**Results for crystals of space group Fm-3m that contain chlorine: minimum direct gaps**

G0W0@PBE calculations in VASP gave the minimum direct gaps listed here for 9 crystals of space group Fm-3m that contain chlorine. Relaxation of the structures had been done with PBE, ahead of the calculations listed here. The mean atomic mass was derived from the formula alone.

```
crystal	minimum direct gap (eV)	mean atomic mass (u)
Rb2TiCl6	4.95	48
Rb2TeCl6	4.57	57
Cs2SnCl6	5.26	66
Cs2PtCl6	4.49	75
Cs2LiYCl6	7.82	57
Cs2LiInCl6	5.11	60
Na2TiCl6	4.48	34
Cs2PdCl6	3.91	65
Rb2PdCl6	3.60	54
```

No clear relation between minimum direct gap and mean atomic mass was found in this table. Cs2PtCl6 and Na2TiCl6 had nearly the same minimum direct gap (4.49 eV and 4.48 eV) but clearly different mean atomic mass: 75 u against 34 u. At the top of the range in minimum direct gap stood Cs2LiYCl6 with 7.82 eV, and at the bottom Rb2PdCl6 with 3.60 eV.